Elastic constant C12, volume per atom and Debye temperature of crystals that contain oxygen

Calculations with PET-OMAD-S in UPET were performed for 7 crystals that contain oxygen, and the resulting elastic constant C12, volume per atom and Debye temperature are collected in the table below.

| crystal | structure | C12 (GPa) | volume per atom (Å³) | elastic Debye temperature (K) |
|---|---|---|---|---|
| K2TaAsO6 | Fm-3m | 80.98 | 11.53 | 677.3 |
| Li2TaAsO6 | R-3 | 55.15 | 9.71 | 639.4 |
| CO2 | P4_32_12 | 24.03 | 7.53 | 1095.5 |
| Hf3WO8 | P-4m2 | 221.24 | 10.53 | 443.8 |
| Bi2TeO2 | I4/mmm | 73.20 | 19.84 | 236.2 |
| Rb2MoO4 | spinel | 16.82 | 19.32 | 264.7 |
| PdO | P4_2/mmc | 98.90 | 12.31 | 296.2 |

Crystals with a larger volume per atom mostly have a lower Debye temperature. K2TaAsO6 and Li2TaAsO6 run against this tendency. Although K2TaAsO6 has the larger volume per atom (11.53 Å³, compared with 9.71 Å³ for Li2TaAsO6), its Debye temperature of 677.3 K is higher than the 639.4 K of Li2TaAsO6. Of the crystals listed, CO2 has the highest Debye temperature, at 1095.5 K, and Bi2TeO2 the lowest, at 236.2 K.